# Table of densities of states near the Fermi level for crystals that contain aluminium

For 9 crystals that contain aluminium we computed the densities of states near the Fermi level with PBE+SOC in FLEUR MaX-R8.1, and the results are collected in the table. We did not relax the structures with the same method. They had been relaxed with PBEsol before these calculations. The mean atomic mass is not a calculated property here. It is taken straight from the composition given by the formula.

```
crystal           mean atomic mass (u)  DOS within 0.2 eV of the Fermi level (states/eV per atom)
YAl2Si2 (P-3m1)                  39.81                                                        0.3
CaAl2Si2 (P-3m1)                 30.04                                                        0.1
Al2Cu5Rh (R-3m)                  59.33                                                        0.3
Al4Co (I4/m)                     33.37                                                        0.5
Al4Cu (I4/m)                     34.29                                                        0.4
SrAl2Si2 (P-3m1)                 39.55                                                        0.1
NbAl (P-3m1)                     59.94                                                        0.7
AlPt2 (I4/mmm)                  139.05                                                        0.4
AlAu2 (I4/mmm)                  140.31                                                        0.2
```

In this table the mean atomic mass and the density of states near the Fermi level show no clear relation to each other. With nearly equal mean atomic mass (59.33 u and 59.94 u), Al2Cu5Rh and NbAl still end up with quite different values of the density of states near the Fermi level, 0.3 states/eV per atom and 0.7 states/eV per atom.